Table of crystals that contain nitrogen with Fermi velocity and density of states near the Fermi level

The following table holds Fermi velocity and density of states near the Fermi level of 8 crystals that contain nitrogen, as computed with LDA in Quantum ESPRESSO. We take structures that were relaxed beforehand with rev-vdW-DF2, not with the method of these calculations. The mean atomic mass follows from the formula of each crystal and is no output of the calculations.

\begin{tabular}{lrrr}
\hline
crystal & mean Fermi velocity (×10⁵ m/s) & DOS within 0.2 eV of the Fermi level (states/eV per atom) & mean atomic mass (u) \\
\hline
HgSnPN (P-6m2) & 3.66 & 0.7 & 91.1 \\
Co2NF (R3m) & 1.53 & 0.7 & 37.7 \\
Ba2N (R-3m) & 2.77 & 0.7 & 96.2 \\
BSbN2 (P-6m2) & 3.54 & 0.4 & 40.1 \\
BSbN2 (Cmm2) & 4.46 & 0.4 & 40.1 \\
Sr2N (R-3m) & 4.52 & 0.3 & 63.1 \\
Ca2N (R-3m) & 4.50 & 0.3 & 31.4 \\
AlInBrN (R3m) & 5.36 & 0.2 & 58.9 \\
\hline
\end{tabular}

The density of states near the Fermi level and the Fermi velocity tend to move in opposite directions: a higher density of states near the Fermi level usually comes with a lower Fermi velocity. HgSnPN and BSbN2 (P-6m2) do not fit the tendency. With the higher density of states near the Fermi level (0.7 states/eV per atom against 0.4 states/eV per atom), HgSnPN still has the higher Fermi velocity (3.66 ×10⁵ m/s against 3.54 ×10⁵ m/s).

Replacing one element by the next heavier member of its group changes the Fermi velocity without a consistent direction: Ca2N 4.50 ×10⁵ m/s, Sr2N 4.52 ×10⁵ m/s, Ba2N 2.77 ×10⁵ m/s. The Fermi velocity spans from 1.53 ×10⁵ m/s for Co2NF to 5.36 ×10⁵ m/s for AlInBrN.